## Computed distance to the site's neighbours and change in volume per atom of point defects in crystals that contain gallium

We compute the distance to the site's neighbours and change in volume per atom of 9 point defects in crystals that contain gallium with PBE, using GPAW 26.7.0, and collect the results in the table.

```
crystal   crystal structure                                             defect  mean distance to neighbours (Å)  change in volume (%)
GaInSb2                P3m1                                             25% Si                             2.58                -7.122
Ga3Sb2As               P3m1                                             25% Ge                             2.54                -3.262
GaIn2Sb3               P3m1                                             25% Si                             2.69                -3.144
LiYGa4                P-6m2                                             25% Hf                             3.12                -1.637
SrGa2                P6/mmm                         Ca-doped, cell of 24 atoms                             3.45                -1.238
Ga2SbAs                P3m1                         Si-doped, cell of 36 atoms                             2.51                -0.049
GaInAs2               P-4m2                                           12.5% Ge                             2.56                 0.206
Ga3AlAs4                 Cm                         Ge-doped, cell of 32 atoms                             2.54                 0.739
Ga                     Cmce  3.12% Pb, +2.4% biaxial strain in the (100) plane                             3.00                 2.718
```

We find no clear link between the distance to the site's neighbours and the change in volume per atom in this set. Splitting the table, we find a mean distance to the site's neighbours of 2.54 Å for the 4 crystals that contain arsenic and of 2.97 Å for all others.